# Mean nearest-neighbour distance, density of states near the Fermi level, surface energy and work function of films with (001) faces

The following table holds calculated values. It gives the mean nearest-neighbour distance, density of states near the Fermi level, surface energy and work function for 8 films with (001) faces. The calculations used LDA in CP2K.

| crystal | crystal structure | film | mean nearest-neighbour distance (Å) | DOS within 0.2 eV of the Fermi level (states/eV per atom) | surface energy (J/m²) | work function (eV) |
|---|---|---|---|---|---|---|
| Ti2N(001) | I4_1/amd | 11.1 Å | 2.02 | 0.6 | 2.37 | 3.7 |
| TiCu2(001) | Cmcm | 10.9 Å | 2.52 | 0.7 | 2.00 | 4.8 |
| Cu(001) | fcc | 3.6 Å | 2.44 | 0.3 | 1.95 | 5.1 |
| ZrN(001) | rock salt | 9.2 Å | 2.19 | 0.4 | 1.85 | 2.6 |
| NiSn(001) | Pnma | 8.7 Å | 2.49 | 0.6 | 1.33 | 4.5 |
| Al(001) | fcc | 8.1 Å | 2.81 | 0.4 | 1.15 | 4.4 |
| In2Ni3Bi2(001) | C2/m | 15.4 Å | 2.57 | 0.6 | 0.95 | 4.5 |
| GeSb(001) | rock salt | 14.3 Å | 2.75 | 0.4 | 0.48 | 4.5 |

The surface energy ranges from 0.48 J/m² for GeSb(001) to 2.37 J/m² for Ti2N(001). The table shows a tendency. The surface energy mostly falls as the mean nearest-neighbour distance grows. TiCu2(001) and ZrN(001) go against this tendency. The mean nearest-neighbour distance of TiCu2(001) is larger, at 2.52 Å against 2.19 Å. Yet its surface energy is higher, at 2.00 J/m² against 1.85 J/m².